The table lists formation energy and lattice parameter a for 8 crystals of space group Cmm2 that contain tin, calculated with r2SCAN in VASP.

| crystal | formation energy (eV/atom) | a (Å) |
|---|---|---|
| Si5Sn2C | 0.3531 | 7.6197 |
| Si5Sn3 | 0.1599 | 8.2185 |
| Si4GeSn3 | 0.1431 | 8.2370 |
| YNbV5Sn6 | -0.2656 | 5.5268 |
| YNb5VSn6 | -0.3356 | 5.7584 |
| CuSn2O3 | -1.0911 | 5.3786 |
| MgSn2O3 | -1.7573 | 5.3953 |
| Ba3Ti2SnO9 | -3.1381 | 5.6959 |

Of all entries, Si4GeSn3 has the largest lattice parameter a, 8.2370 Å, and CuSn2O3 the smallest, 5.3786 Å. Crystals with a higher formation energy tend to have a larger lattice parameter a as well. Not every pair follows the rule. The formation energy of Si5Sn2C is higher than that of Si4GeSn3, 0.3531 eV/atom against 0.1431 eV/atom, yet its lattice parameter a, 7.6197 Å, is smaller than that of Si4GeSn3, 8.2370 Å. Crystals that contain silicon (3 in the table) average 8.0251 Å in lattice parameter a, against 5.5510 Å for the others.